**Crystals that contain magnesium: effective electron mass, minimum direct gap and density**

The table below lists effective electron mass, minimum direct gap and density for 7 crystals that contain magnesium. All values were calculated at the PBEsol level with VASP.

| crystal | structure | electron mass (mₑ) | minimum direct gap (eV) | density (g/cm³) |
|---|---|---|---|---|
| Mg3CdO4 | Amm2 | 0.30 | 1.7 | 3.831 |
| MgZn5Se3S3 | Pm | 0.14 | 1.5 | 4.441 |
| Mg2ZnCd2Te5 | R3m | 0.10 | 1.0 | 4.975 |
| MgZn4O5 | P6_3mc | 0.19 | 1.0 | 5.122 |
| MgZn4O5 | Imm2 | 0.18 | 1.0 | 5.129 |
| MgAg2SiO4 | I-4 | 0.35 | 0.9 | 5.378 |
| Mg3Hg2O5 | R-3m | 0.17 | 0.6 | 8.158 |

Mg3Hg2O5 has the highest density in this set (8.158 g/cm³). The lowest value is that of Mg3CdO4 (3.831 g/cm³). The density and the minimum direct gap broadly move in opposite directions: a higher density usually comes with a smaller minimum direct gap.